Boron interstitials in crystals that contain nitrogen and their defect formation energy and density of states near the Fermi level

We calculated the defect formation energy and density of states near the Fermi level of 7 boron interstitials in crystals that contain nitrogen with PBE. The runs were done in GPAW. The table shows the results.

\begin{tabular}{lrrrr}
\hline
crystal & crystal structure & defect & defect formation energy (eV) & DOS within 0.4 eV of the Fermi level (states/eV per atom) \\
\hline
ZrN & NiAs type & B interstitial, cell of 37 atoms & 3.75 & 0.27 \\
TaMoN & P4/nmm & B interstitial, cell of 25 atoms & 1.94 & 0.32 \\
HfTiN2 & P-6m2 & B interstitial, cell of 37 atoms & 4.26 & 0.33 \\
Zr2TiN3 & P-3m1 & B interstitial, cell of 25 atoms & 4.16 & 0.37 \\
HfTi2N3 & P-3m1 & B interstitial, cell of 25 atoms & 4.96 & 0.38 \\
WMoN2 & P3m1 & B interstitial, cell of 33 atoms & 4.21 & 0.40 \\
MoN & P6\_3mc & B interstitial, cell of 33 atoms & 3.61 & 0.43 \\
\hline
\end{tabular}

The largest value of the defect formation energy is 4.96 eV, for the B interstitial in HfTi2N3. The smallest is 1.94 eV, for the B interstitial in TaMoN. The defect formation energy varies without a clear pattern as the density of states near the Fermi level changes.